# Point defects in crystals that contain lead and their calculated maximum gap near the Fermi level and outward shift of the neighbours

Below are the maximum gap near the Fermi level and outward shift of the neighbours of 14 point defects in crystals that contain lead. All values were calculated at the r2SCAN level with VASP.

```
crystal	crystal structure	defect	max. gap near the Fermi level (eV)	mean outward shift of neighbours (Å)
Ge2PbTe2Se	P3m1	Te vacancy (6-fold site), cell of 23 atoms	0.678	-0.2
Pb2TeS	R-3m	S-on-Te antisite, cell of 28 atoms	0.978	-0.1
TlPbI3	Cmcm	I vacancy (site 2 of 2), cell of 29 atoms	1.159	-0.1
Li2GePbS4	I-42m	Li vacancy, cell of 31 atoms	2.616	0.0
PbTe	rock salt	Pb-on-Te antisite, cell of 32 atoms	0.370	0.0
Sn4PbTe5	I4/mmm	Sn vacancy (site 1 of 2), cell of 29 atoms	0.490	0.0
MgPb3Se4	R-3m	Pb vacancy (site 2 of 2), cell of 31 atoms	0.762	0.0
Pb2SeS	R-3m	Pb vacancy, cell of 27 atoms	0.961	0.1
Sn2Pb3S5	C2/m	Pb vacancy (site 2 of 2), cell of 29 atoms	0.411	0.1
SnPb2Se3	P-3m1	Pb vacancy, cell of 23 atoms	0.295	0.2
PbBi2Te4	–	Bi vacancy, sheet, cell of 27 atoms	1.234	0.2
ZrTi2Pb3O9	Pm	Pb vacancy (8-fold site), cell of 29 atoms	1.507	0.2
PbSb2O6	P-31m	Sb vacancy, cell of 26 atoms	1.569	0.2
Ca2PbO4	Pbam	Pb vacancy, cell of 27 atoms	1.002	0.3
```

I see no clear relation between the maximum gap near the Fermi level and the outward shift of the neighbours in this table. The largest maximum gap near the Fermi level in the table belongs to the Li vacancy in Li2GePbS4 (2.616 eV), and the smallest to the Pb vacancy in SnPb2Se3 (0.295 eV).